Mean nearest-neighbour distance, density and formation energy across a set of crystals of four elements

The values in this table were calculated, not taken from elsewhere: mean nearest-neighbour distance, density and formation energy for 17 crystals of four elements, from optB88-vdW runs in VASP 6.6.1. The mean atomic mass was not a result of the calculations but followed from the formula.

```
crystal      structure  mean nearest-neighbour distance (Å)  density (g/cm³)  formation energy (eV/atom)  mean atomic mass (u)
Al2B2PN3         P-6m2                                1.858            2.001                      0.8583                 18.57
ScInSnC2         P-4m2                                2.430            4.791                      0.7053                 60.50
Ba2YSbO6         Fm-3m                                2.230            6.358                     -3.0231                 58.13
ScV2BrN2         P-6m2                                2.115            5.352                     -1.1192                 42.46
Ba2LaSbO6        Fm-3m                                2.257            6.372                     -2.9269                 63.13
Sr2TiSnO6       P4/mbm                                2.120            5.674                     -3.0194                 43.78
GeSnSe3S            Pm                                2.594            5.252                     -0.2655                 76.72
LuYZrTa           Pmm2                                3.097            9.201                      0.2028                134.01
LuTa2InO8           P2                                1.980            8.605                     -3.0901                 64.97
CaPbB4C4          I422                                1.798            4.849                     -0.0841                 33.86
Ti2Co3PtIr2       C2/m                                2.636           13.290                     -0.5267                106.51
GeBi2Te2Se2       Pmm2                                2.825            6.593                     -0.1400                129.10
AlWSe2S2          Cmmm                                2.409            5.736                     -0.5745                 72.15
MnFeCoGe         F-43m                                2.465            8.721                     -0.1568                 60.59
Pd2PtRuGe4          Pm                                2.498           10.029                     -0.3814                 99.94
LiNb2AgO6           R3                                1.985            5.511                     -2.3825                 39.66
CaAlSiH           P3m1                                2.084            2.300                     -0.4924                 24.04
```

Crystals with a higher mean atomic mass mostly had a higher density as well. One exception was GeSnSe3S: its mean atomic mass was higher than that of Ba2YSbO6 (76.72 u against 58.13 u), yet its density was lower (5.252 g/cm³ against 6.358 g/cm³). Although the atoms of GeSnSe3S were heavier on average, its density was lower than that of Ba2YSbO6. The volume per atom explained this: 24.258 Å³ for GeSnSe3S compared with 15.182 Å³ for Ba2YSbO6. Since density is mass over that volume, the extra room outweighed the heavier atoms. The comparison of ScInSnC2 with LiNb2AgO6 was one more case that did not follow the trend. The mean atomic mass was higher for ScInSnC2, at 60.50 u compared with 39.66 u for LiNb2AgO6, yet the density of ScInSnC2 was lower, at 4.791 g/cm³ compared with 5.511 g/cm³. ScInSnC2 came out less dense than LiNb2AgO6 even though its atoms were heavier. This was because they took up more room, 20.969 Å³ per atom against 11.950 Å³, and density is the mean atomic mass divided by the volume per atom. Averaged over the 3 crystals that contain aluminium, the density was 3.346 g/cm³. For the others the mean was 7.186 g/cm³.

Calculations of this kind did not show whether all of these crystals can be made, and some of them exist only on paper.